Calculated formation energy and maximum atomic spin moment of crystals that contain manganese

The table lists the formation energy and maximum atomic spin moment of 9 crystals that contain manganese, which we calculate with PBE+U in VASP. Calculations of this kind leave open whether each crystal can actually be made, and some of the crystals exist only on paper.

| crystal | formation energy (eV/atom) | max. spin moment of an atom (μB) |
|---|---|---|
| MnAg2I6O18 (P3) | -0.86 | 3.17 |
| Li3MnCo3O8 (R-3m) | -1.79 | 3.08 |
| LiMn3CoO8 (R-3m) | -1.80 | 3.16 |
| Mn2Ga2O5 (Ima2) | -2.07 | 4.60 |
| Mn6O5F7 (C2) | -2.45 | 4.17 |
| ScMnBO4 (Pmc2_1) | -3.04 | 4.62 |
| CsVMnF6 (Imma) | -3.17 | 4.67 |
| BaMnInF7 (C2/c) | -3.27 | 4.66 |
| LaMn2F8 (I-42m) | -3.41 | 4.33 |

CsVMnF6 gives the largest maximum atomic spin moment, 4.67 μB. At the other end, Li3MnCo3O8 gives 3.08 μB. The table shows a tendency for the formation energy to decrease as the maximum atomic spin moment increases. ScMnBO4 departs from this tendency. Its maximum atomic spin moment is larger than that of LaMn2F8 (4.62 μB against 4.33 μB), but its formation energy is higher (-3.04 eV/atom against -3.41 eV/atom). Grouping the 6 crystals that contain oxygen gives a mean maximum atomic spin moment of 3.80 μB. Outside this group the mean is 4.55 μB. Close values of the maximum atomic spin moment (4.60 μB for Mn2Ga2O5, 4.66 μB for BaMnInF7) do not bring close values of the formation energy, which are -2.07 eV/atom and -3.27 eV/atom.